r2SCAN calculations in VASP 6.6.1 give the mean nearest-neighbour distance and lattice parameter c of the 8 crystals of space group P6/mmm that contain bismuth listed here.

| crystal | mean nearest-neighbour distance (Å) | c (Å) |
|---|---|---|
| Cd2Bi | 3.05 | 3.70 |
| Mg2Bi | 3.10 | 3.44 |
| TlBi2 | 3.34 | 3.42 |
| InBi2 | 3.31 | 3.32 |
| In2Bi | 3.22 | 3.24 |
| MgBi2 | 3.23 | 3.23 |
| Ag2Bi | 2.96 | 3.22 |
| AgBi2 | 3.20 | 3.20 |

At 3.70 Å, the lattice parameter c of Cd2Bi is the largest in the table. At 3.20 Å, that of AgBi2 is the smallest. Across this table, mean nearest-neighbour distance and lattice parameter c are not clearly related.